For 9 crystals of space group I-4, the band gap, volume per atom and density shown below come from calculations with PBEsol, run in GPAW.

\begin{tabular}{lrrr}
\hline
crystal & band gap (eV) & volume per atom (Å³) & density (g/cm³) \\
\hline
Mg2SiPbP4 & 0.9 & 23.4 & 3.623 \\
ZnAlCdAgS4 & 1.5 & 21.2 & 4.309 \\
In2CdS4 & 1.4 & 25.1 & 4.450 \\
GaInCuAgSe4 & 0.0 & 24.3 & 5.740 \\
ZnCdSn2Sb4 & 0.0 & 32.3 & 5.790 \\
In2HgS4 & 1.1 & 25.2 & 5.258 \\
Ga4SiGeSe2 & 0.6 & 23.6 & 4.731 \\
MgAg2SnSe4 & 0.2 & 26.7 & 5.246 \\
LaLuNb2S8 & 0.9 & 22.6 & 4.633 \\
\hline
\end{tabular}

As a rule, the band gap falls as the density rises in this table. Not every pair fits. With a density of 4.450 g/cm³, In2CdS4 is ahead of Mg2SiPbP4 at 3.623 g/cm³, but its band gap of 1.4 eV is larger than the 0.9 eV of Mg2SiPbP4. Although In2HgS4 and MgAg2SnSe4 share nearly the same density (5.258 g/cm³ and 5.246 g/cm³), they differ clearly in band gap, with 1.1 eV and 0.2 eV. For band gap, the 4 crystals that contain sulfur average 1.2 eV, against 0.3 eV for the others.